## Calculated distance to the site's neighbours and change in volume per atom of point defects in crystals that contain lanthanum

The table below lists the distance to the site's neighbours and change in volume per atom of 6 point defects in crystals that contain lanthanum, all calculated with WC in SIESTA.

```
crystal     crystal structure                      defect  mean distance to neighbours (Å)  change in volume (%)
LaYNb2O8                   C2  Ti-doped, cell of 24 atoms                            1.873                -0.847
LiLaSO                 P4/nmm                      25% Hf                            2.066                -5.535
La2H5                I4_1/amd                       10% F                            2.623                -0.067
La3Si2N3O4               Immm                     12.5% F                            2.637                 1.495
La2PN                    R-3m  Ca-doped, cell of 28 atoms                            2.873                -0.571
LaInPt                  P-62m                    11.1% Pb                            3.252                 0.542
```

The distance to the site's neighbours and the change in volume per atom largely go together in this set: a larger distance to the site's neighbours usually comes with a larger change in volume per atom. Compare LiLaSO with 25% Hf and Ti-doped LaYNb2O8. LiLaSO with 25% Hf has the larger distance to the site's neighbours, 2.066 Å against 1.873 Å, yet the change in volume per atom of LiLaSO with 25% Hf, at -5.535 %, is smaller than the -0.847 % of Ti-doped LaYNb2O8. Of all the entries, LaInPt with 11.1% Pb reaches the largest distance to the site's neighbours (3.252 Å), while Ti-doped LaYNb2O8 has the smallest distance to the site's neighbours (1.873 Å).